**Table of layer spacing and density of states near the Fermi level for sheets that contain tellurium**

For 6 sheets that contain tellurium, the table gives the layer spacing and density of states near the Fermi level, all calculated in SIESTA at the vdW-DF-C09 level.

| crystal | form | layer spacing (Å) | DOS within 0.2 eV of the Fermi level (states/eV per atom) |
|---|---|---|---|
| HfTeS | 3 layers | 6.262 | 0.215 |
| ZrTeSe | 2 layers | 6.402 | 0.225 |
| SrZrTe6 | 2 layers | 12.630 | 0.380 |
| CoTe2 | 2 layers | 5.590 | 0.661 |
| NiSb2Te4 | 2 layers | 13.315 | 0.691 |
| NbTeS | 3 layers | 6.383 | 1.115 |

The layer spacing doesn't follow the density of states near the Fermi level in any obvious pattern across this table. The largest layer spacing in the table belongs to NiSb2Te4, at 13.315 Å, and the smallest layer spacing belongs to CoTe2, at 5.590 Å.